Band gap and volume per atom across crystals that contain magnesium

Calculations with SCAN in VASP supplied the band gap and volume per atom for the 10 crystals that contain magnesium listed here. Mean atomic masses follow from the chemical formulas and are therefore not computed quantities.

```
crystal                    mean atomic mass (u)  band gap (eV)  volume per atom (Å³)
MgSiN2 (R3m)                               20.1          2.109                10.750
Mg4SiSnO8 (F-43m)                          26.6          3.905                10.298
MgAs2O6 (P-42_1m)                          30.0          0.647                 9.722
MgSnO3 (cubic perovskite)                  38.2          1.641                12.592
LaMg3 (Fm-3m)                              53.0          0.000                26.104
Ba2MgWO6 (Fm-3m)                           57.9          3.285                13.270
Mg3Cd5Si4 (P-43m)                          62.3          0.000                21.165
LaMg2 (cubic Laves)                        62.5          0.000                27.891
MgAg (CsCl type)                           66.1          0.000                17.517
LiMgAuSn (F-43m)                           86.7          0.000                17.522
```

The 4 crystals that contain oxygen have a mean band gap of 2.369 eV, the others one of 0.351 eV. Broadly speaking, band gap and volume per atom move in opposite directions in this table. The trend fails for Ba2MgWO6 against MgAs2O6: Ba2MgWO6 leads in band gap (3.285 eV against 0.647 eV), but its volume per atom is larger (13.270 Å³ against 9.722 Å³).